### Point defects in crystals that contain fluorine: maximum atomic spin moment and gap between filled and empty levels

Using AM05 in VASP, we calculated the maximum atomic spin moment and gap between filled and empty levels of 6 point defects in crystals that contain fluorine, and the results are listed below. The structures used here had been relaxed beforehand with a different method, r2SCAN.

| crystal | crystal structure | defect | max. spin moment of an atom (μB) | gap between filled and empty levels (eV) |
|---|---|---|---|---|
| MoBiF6 | R-3 | Sb-doped, cell of 32 atoms | 2.5 | 1.372 |
| CaF2 | fluorite | Te-doped, cell of 24 atoms | 1.0 | 1.021 |
| NaHF2 | R-3m | Pb-doped, cell of 32 atoms | 0.5 | 0.626 |
| KIF4 | I4/mcm | Te-doped, cell of 24 atoms | 0.5 | 0.976 |
| CsBe2BO3F2 | R32 | Cl-doped, cell of 36 atoms | 0.3 | 0.046 |
| RbBe2BO3F2 | R32 | F vacancy, cell of 35 atoms | 0.2 | 0.911 |

In most cases, the crystals with a larger gap between filled and empty levels also show a larger maximum atomic spin moment. Exceptions exist. Take the F vacancy in RbBe2BO3F2: its gap between filled and empty levels, 0.911 eV, is larger than that of Pb-doped NaHF2, 0.626 eV. Yet its maximum atomic spin moment, 0.2 μB, is smaller than that of Pb-doped NaHF2, 0.5 μB. At the top end of the gap between filled and empty levels range sits Sb-doped MoBiF6 with 1.372 eV, and at the bottom end sits Cl-doped CsBe2BO3F2 with 0.046 eV.